Comparing electron affinity and minimum direct gap across films that contain gallium

Below are 8 films that contain gallium. Their electron affinity and minimum direct gap come from calculations with rSCAN, run in GPAW. A different method, PBEsol, was used to relax the structures first.

```
crystal           crystal structure    film  electron affinity (eV)  minimum direct gap (eV)
Sc2GaInO6(10-10)              P-3m1   8.7 Å                     3.7                     2.62
GaP(11-20)                 wurtzite   3.8 Å                     3.9                     2.30
GaAs(10-10)                wurtzite   3.5 Å                     3.5                     2.24
Al2GaAsP2(010)                 Imm2  17.6 Å                     4.4                     1.91
AlGaInP3(11-20)                P3m1   7.9 Å                     4.2                     1.86
GaAlP2(100)                  Pmn2_1   5.8 Å                     4.6                     1.71
GaAlN2(11-20)                  R-3m   8.8 Å                     4.2                     0.74
Ga4Sb2AsP(010)                   Cm   6.2 Å                     4.9                     0.58
```

The minimum direct gap is largest for Sc2GaInO6(10-10) (2.62 eV) and smallest for Ga4Sb2AsP(010) (0.58 eV). Most crystals with a larger minimum direct gap have a smaller electron affinity. This is a tendency, not a strict rule. Not every pair fits. Compare Al2GaAsP2(010) (minimum direct gap 1.91 eV, electron affinity 4.4 eV) with GaAlN2(11-20) (minimum direct gap 0.74 eV, electron affinity 4.2 eV). The minimum direct gap is larger for Al2GaAsP2(010), and yet the electron affinity is larger.